### Crystals that contain carbon: calculated Fermi velocity and density of states near the Fermi level

Below are Fermi velocity and density of states near the Fermi level for 18 crystals that contain carbon. All numbers come from rev-vdW-DF2 calculations run in Quantum ESPRESSO.

| crystal | mean Fermi velocity (×10⁵ m/s) | DOS within 0.2 eV of the Fermi level (states/eV per atom) |
|---|---|---|
| TaSiC2 (R3m) | 3.8 | 0.428 |
| GePbTeC (R3m) | 12.4 | 0.242 |
| GeSnPbC (R3m) | 5.0 | 0.210 |
| SiSn2C (R3m) | 7.0 | 0.408 |
| HfSiC2 (P-6m2) | 4.8 | 0.185 |
| WC (R3m) | 4.4 | 0.425 |
| GePbC2 (R3m) | 5.0 | 0.375 |
| TaC (rock salt) | 9.5 | 0.319 |
| MoGeSnC (R3m) | 3.8 | 0.891 |
| BeSnTeC (R3m) | 7.1 | 0.565 |
| ZrSiC2 (P-6m2) | 3.1 | 0.376 |
| LaC2 (I4/mmm) | 7.5 | 0.328 |
| TaSiC2 (Pmm2) | 3.7 | 0.362 |
| SnC (rock salt) | 6.9 | 0.439 |
| GePbCS (R3m) | 5.3 | 0.493 |
| BeGeTeC (R3m) | 7.2 | 0.526 |
| NbSiSnC (Pmm2) | 3.3 | 0.627 |
| TaC (P6_3/mmc) | 6.5 | 0.409 |

The Fermi velocity and the density of states near the Fermi level do not follow each other in any clear way here. Averaged over the 6 crystals that contain tin, the density of states near the Fermi level is 0.523 states/eV per atom, against 0.372 states/eV per atom for the rest. Between HfSiC2 (0.185 states/eV per atom) and MoGeSnC (0.891 states/eV per atom) lies the whole spread of density of states near the Fermi level in this table.